### Lattice parameter a and lattice parameter b of crystals of space group P2/m that contain nitrogen

The table holds 11 crystals of space group P2/m that contain nitrogen. It lists their lattice parameter a and lattice parameter b. The unnamed code was used to compute these with r2SCAN.

```
crystal        a (Å)  b (Å)
SrCu2N2       4.0890  3.328
WMo3N4        4.9254  2.847
HfNbMo2N4     4.9999  2.955
ZrHfMo2N4     5.0797  2.993
Sc4Al3InN8    5.3876  3.078
TaNb2N3       5.4137  3.109
Sc4AlGa2InN8  5.4695  3.099
Zr2HfN3       5.6005  3.223
NaScZn4N4     5.7969  3.355
Sr3Mg3N4      5.8026  3.892
La4N3F3       6.4051  3.925
```

The lattice parameter b mostly grows with the lattice parameter a. A few crystals may break this pattern. Sc4Al3InN8 and SrCu2N2 go against this tendency. Sc4Al3InN8 has the larger lattice parameter a, 5.3876 Å against 4.0890 Å. Yet its lattice parameter b is smaller, 3.078 Å against 3.328 Å.